Below, 8 crystals that contain nickel are compared by their maximum zone-centre phonon frequency without LO shift, Young's modulus, elastic constant C12 and longitudinal speed of sound, each calculated with PBEsol as implemented in the unnamed code.

```
crystal        structure  max. phonon at Γ, no LO shift (cm⁻¹)  Young's modulus (GPa)  C12 (GPa)  longitudinal speed of sound (km/s)
AlNiCu              P3m1                                   347                    157     108.63                                 5.8
TiNiSi4             R-3m                                   418                    203     113.13                                 7.7
Ti2Ni3S2            R-3m                                   392                    160     100.81                                 6.1
Sc3Al3Ga2Ni        P-62m                                   372                    190      51.26                                 6.8
LuNi2        cubic Laves                                   297                    165     115.83                                 4.5
ZnNiPd2           P4/mmm                                   242                    132      70.66                                 4.8
Al3CoNiRu           P3m1                                   379                    255     127.04                                 6.9
V7Ni              I4/mmm                                   313                    184     173.34                                 6.6
```

Among these crystals, Al3CoNiRu has the highest Young's modulus at 255 GPa, while ZnNiPd2 has the lowest at 132 GPa. There is a general trend for the Young's modulus to be higher where the longitudinal speed of sound is higher. Still, there are departures from the trend, such as AlNiCu and LuNi2. Here AlNiCu has the higher longitudinal speed of sound, at 5.8 km/s against 4.5 km/s, while its Young's modulus is lower, at 157 GPa against 165 GPa. The mean Young's modulus is 201 GPa among the 3 crystals that contain aluminium and 169 GPa among the rest.